For this exercise we took 12 crystals of three elements and calculated their isotopically pure lattice thermal conductivity at 300 K and density with PET-OMAD-S+D3(BJ), using UPET. The results are in the table.

\begin{tabular}{lrr}
\hline
crystal & lattice thermal conductivity at 300 K, single isotopes (W/(m K)) & density (g/cm³) \\
\hline
ScInN2 (I4\_1/amd) & 10.9 & 6.72 \\
LiZnN (half-Heusler) & 23.0 & 5.20 \\
Ga3AlAs4 (R3m) & 27.5 & 5.04 \\
Al2InN3 (P3m1) & 85.0 & 4.92 \\
Al3InSb4 (Pmm2) & 12.2 & 4.83 \\
TiGeO4 (I-4m2) & 18.9 & 4.69 \\
MgGeAs2 (I-42d) & 5.7 & 4.30 \\
Al2BAs3 (I-4m2) & 40.3 & 4.20 \\
MgAl2O4 (spinel) & 34.6 & 3.60 \\
Al2InP3 (Imm2) & 26.7 & 3.39 \\
GaAlP2 (P3m1) & 47.0 & 3.33 \\
Na2BrCl (P4/nmm) & 3.0 & 2.94 \\
\hline
\end{tabular}

We also compared the density with the isotopically pure lattice thermal conductivity at 300 K, but in this table the two showed no clear relation. The highest density in the table belonged to ScInN2, with 6.72 g/cm³, and the lowest to Na2BrCl, with 2.94 g/cm³. The 3 crystals that contain nitrogen had a mean density of 5.61 g/cm³. For the other crystals the mean was 4.04 g/cm³.